Here you find 11 crystals that contain yttrium with their band gap, formation energy, effective hole mass and effective electron mass, each calculated with r2SCAN in VASP. Not every crystal here is known to exist. Calculations of this kind do not show which ones can be made.

```
crystal	band gap (eV)	formation energy (eV/atom)	hole mass (mₑ)	electron mass (mₑ)
YInTeSe (Ima2)	0.31	-1.11	0.2	0.5
Y6ScAlN8 (R-3m)	0.60	-1.87	0.4	0.3
YSc4AlN6 (C2/m)	0.61	-1.94	0.4	0.3
YSc8Ga2InN12 (C2/m)	0.83	-1.61	0.4	0.3
Y2CuPSe2 (I-4m2)	0.85	-1.26	1.1	1.0
Y5Sc3In4N12 (I-4m2)	0.90	-1.33	0.4	0.3
Y7AlN8 (Cm)	1.55	-1.79	0.5	0.5
LuYS3 (R32)	2.86	-2.37	0.6	0.9
La2YSc3O9 (P3m1)	3.49	-3.66	4.0	1.8
Y4Hf2TiSnO14 (C2/m)	3.55	-3.62	1.1	1.8
La2YAlO6 (C2/m)	4.44	-3.68	1.4	1.2
```

The formation energy is highest for YInTeSe, at −1.11 eV/atom, and lowest for La2YAlO6, at −3.68 eV/atom. As the band gap rises, the formation energy tends to fall. The tendency breaks for Y2CuPSe2 and Y6ScAlN8. With 0.85 eV against 0.60 eV, the band gap of Y2CuPSe2 is larger, yet its formation energy (−1.26 eV/atom) is higher than that of Y6ScAlN8 (−1.87 eV/atom). Another exception appears for Y5Sc3In4N12 and YSc4AlN6. The band gap of Y5Sc3In4N12 is larger than that of YSc4AlN6, at 0.90 eV versus 0.61 eV, but Y5Sc3In4N12 has a higher formation energy: −1.33 eV/atom compared with −1.94 eV/atom. The 3 crystals that contain oxygen have a mean formation energy of −3.65 eV/atom. The others average −1.66 eV/atom.